For 8 crystals of space group I-4, lattice parameter a and band gap were computed with VASP at the r2SCAN-L level and are collected below. Mean atomic mass is derived from composition, not from the calculations.

\begin{tabular}{lrrr}
\hline
crystal & a (Å) & mean atomic mass (u) & band gap (eV) \\
\hline
Na2AlBSe4 & 6.45 & 50 & 3.12 \\
ZnAlCdAgS4 & 5.72 & 55 & 1.86 \\
MgZnGe2As4 & 5.81 & 67 & 0.59 \\
AlAg2BSe4 & 5.92 & 71 & 1.58 \\
InAgGeSe4 & 5.85 & 87 & 1.17 \\
AlGaCu2Te4 & 6.05 & 92 & 0.87 \\
AlAu2BSe4 & 5.81 & 93 & 0.50 \\
CdCuAgGeTe4 & 6.34 & 108 & 0.00 \\
\hline
\end{tabular}

Within this table, mean atomic mass gives little indication of lattice parameter a. Lattice parameters a range from 5.72 Å for ZnAlCdAgS4 to 6.45 Å for Na2AlBSe4. No conclusion on whether these crystals can be made follows from the calculations, and some have never been made.